**Results for crystals that contain titanium: mean nearest-neighbour distance, density and formation energy**

This table gives calculated values of the mean nearest-neighbour distance, density and formation energy for 11 crystals that contain titanium. The calculations used PBE and were carried out in VASP.

```
crystal,mean nearest-neighbour distance (Å),density (g/cm³),formation energy (eV/atom)
TiSi2 (fluorite),2.5737,3.291,0.1468
TiAl2Cu (R3m),2.6977,4.470,-0.0826
TiAl2Ni (P3m1),2.5986,4.522,-0.2120
Ti4Co3Ni5Sn4 (P-43m),2.6259,8.304,-0.3839
TiTaNbC3 (P-3m1),2.2112,9.073,-0.7476
TiZnCu2S4 (I-4),2.3152,3.964,-0.7477
HfTi6C7 (R-3m),2.1861,6.191,-0.8843
Zr3Ti4N7 (Immm),2.1582,6.207,-1.6973
Zr2Hf3TiN6 (Cm),2.2234,10.194,-1.7453
La3Ti2N3O4 (I-4m2),2.1557,6.346,-2.5111
Ti3NbO8 (C222),1.9696,4.163,-2.9542
```

A higher formation energy is, for the most part, accompanied by a larger mean nearest-neighbour distance. TiSi2 and Ti4Co3Ni5Sn4 do not follow the tendency. The formation energy is 0.1468 eV/atom for TiSi2 and −0.3839 eV/atom for Ti4Co3Ni5Sn4, so higher for TiSi2, while the mean nearest-neighbour distance of TiSi2 (2.5737 Å) is smaller than that of Ti4Co3Ni5Sn4 (2.6259 Å).